**Phosphorus vacancies: outward shift of the neighbours, maximum gap near the Fermi level and maximum shift of a host atom**

Calculations with PBEsol, carried out in VASP 6.6.1, yielded the outward shift of the neighbours, maximum gap near the Fermi level and maximum shift of a host atom of the 11 phosphorus vacancies shown in the table.

```
crystal      crystal structure                                                     defect  mean outward shift of neighbours (Å)  max. gap near the Fermi level (eV)  max. shift of a host atom (Å)
InP                zinc blende                                P vacancy, cell of 31 atoms                                  −0.2                                 0.8                           0.25
CaLiP                    P-62m        P vacancy (next to 3 Ca and 6 Li), cell of 26 atoms                                   0.0                                 0.7                           0.09
AlGa4In2P7                Imm2                  P vacancy (site 4 of 7), cell of 27 atoms                                  −0.2                                 0.3                           0.95
Al2InP3                   Imm2        P vacancy (next to 2 Al and 2 In), cell of 29 atoms                                  −0.2                                 0.9                           0.48
Al6P5N                    P31m                  P vacancy (site 1 of 2), cell of 35 atoms                                  −0.2                                 1.1                           0.39
NaZnP                   P4/nmm                                P vacancy, cell of 23 atoms                                  −0.1                                 0.3                           0.11
GaInP2                     R3m        P vacancy (next to 1 Ga and 3 In), cell of 27 atoms                                  −0.2                                 1.2                           0.46
Al5As3P2                    Cm                  P vacancy (site 1 of 2), cell of 29 atoms                                  −0.2                                 0.7                           0.54
In2AsP                   P-4m2                                P vacancy, cell of 31 atoms                                  −0.3                                 0.5                           0.28
VPO5                      C2/m                                P vacancy, cell of 27 atoms                                  −0.4                                 0.6                           1.83
AlGaIn2AsP3               Amm2  P vacancy (next to 1 Al, 1 Ga and 2 In), cell of 31 atoms                                  −0.2                                 0.4                           0.57
```

No consistent connection is found here between maximum shift of a host atom and maximum gap near the Fermi level.